The minimum direct gaps of 11 crystals that contain oxygen appear in the table that follows. They come from calculations with G0W0@PBEsol, carried out in VASP 6.6.1. The crystal structures had been relaxed beforehand with PBEsol. Unlike the other columns, the mean atomic mass needs no calculation beyond the formula itself.

```
crystal                    mean atomic mass (u)  minimum direct gap (eV)
BeO (P4_2/mnm)                               13                    9.986
Sc2AlGaO6 (R3)                               28                    7.004
Al2O3 (R3m)                                  20                    6.663
Na2GeO3 (Cmc2_1)                             28                    5.876
HfO2 (P2_1/c)                                70                    5.832
Zr3HfO8 (I-42m)                              48                    5.803
HfO2 (rutile)                                70                    5.615
GeO2 (I4_1/amd)                              35                    5.185
BaZrO3 (cubic perovskite)                    55                    4.995
ScBiO3 (R3c)                                 60                    4.085
BaO (rock salt)                              77                    3.220
```

Of all the crystals listed, BeO has the largest minimum direct gap (9.986 eV) and BaO the smallest (3.220 eV). Crystals with a higher mean atomic mass tend, on the whole, to have a smaller minimum direct gap. This does not hold for every pair. Although the mean atomic mass of HfO2 (P2_1/c) (70 u) is higher than that of GeO2 (35 u), the minimum direct gap of HfO2 (P2_1/c) is larger: 5.832 eV against 5.185 eV.